# Table of volume per atom and density for crystals of space group Amm2 that contain oxygen

Using UPET with PET-OMat-S, the volume per atom and density were calculated for 8 crystals of space group Amm2 that contain oxygen. The table shows the results. Mean atomic masses come straight from the formula, not from the calculations.

```
crystal    mean atomic mass (u)  volume per atom (Å³)  density (g/cm³)
TiCo2WO8                   39.8                13.031              5.1
WSiO5                      41.7                11.951              5.8
ZrCo2WO8                   43.4                13.682              5.3
K4Sb2O5                    43.6                21.762              3.3
HfCo2WO8                   50.7                13.622              6.2
Hf2NbMoO8                  56.2                10.909              8.5
Hf3TiO8                    59.3                11.019              8.9
VPb2SbO6                   68.3                19.146              5.9
```

On the whole, the density is higher where the mean atomic mass is higher. K4Sb2O5 goes against this tendency. Its mean atomic mass is higher than that of WSiO5 (43.6 u against 41.7 u), yet its density, 3.3 g/cm³, is lower than the 5.8 g/cm³ of WSiO5. Density is mean atomic mass over volume per atom. So even though K4Sb2O5 has heavier atoms than WSiO5, their larger volume, 21.762 Å³ per atom against 11.951 Å³, makes it the less dense of the two. The series TiCo2WO8 5.1 g/cm³, ZrCo2WO8 5.3 g/cm³, HfCo2WO8 6.2 g/cm³ replaces one element by the next in its group, and each step raises the density.